For 8 crystals that contain selenium, the net spin moments per atom listed here were obtained from calculations with r2SCAN, carried out in GPAW 26.7.0. These calculations start from structures that had been relaxed with PBEsol. The values of mean atomic mass are taken from the formula of each crystal and were not calculated.

| crystal | structure | mean atomic mass (u) | net moment per atom (μB) |
|---|---|---|---|
| KFeSe2 | C2/c | 63 | 0.0 |
| MnCd2Te2Se | Imm2 | 102 | 0.8 |
| MgMn3Se4 | P-4m2 | 63 | 0.0 |
| MnSe | rock salt | 67 | 0.0 |
| MnCu2SnSe4 | I-42m | 77 | 0.6 |
| Al4FeHgSe8 | F-43m | 71 | 0.3 |
| FeSe | R-3m | 67 | 0.0 |
| MnSe2 | Pa-3 | 71 | 1.0 |

The 5 crystals that contain manganese have a mean net spin moment per atom of 0.5 μB, while the remaining crystals have a mean of 0.1 μB. Taken as a whole, the table shows a higher mean atomic mass for crystals whose net spin moment per atom is larger. The tendency does not hold for MnSe2 and MnCu2SnSe4. With a net spin moment per atom of 1.0 μB, MnSe2 lies above MnCu2SnSe4 at 0.6 μB, yet the mean atomic mass of MnSe2 is lower, with 71 u against 77 u.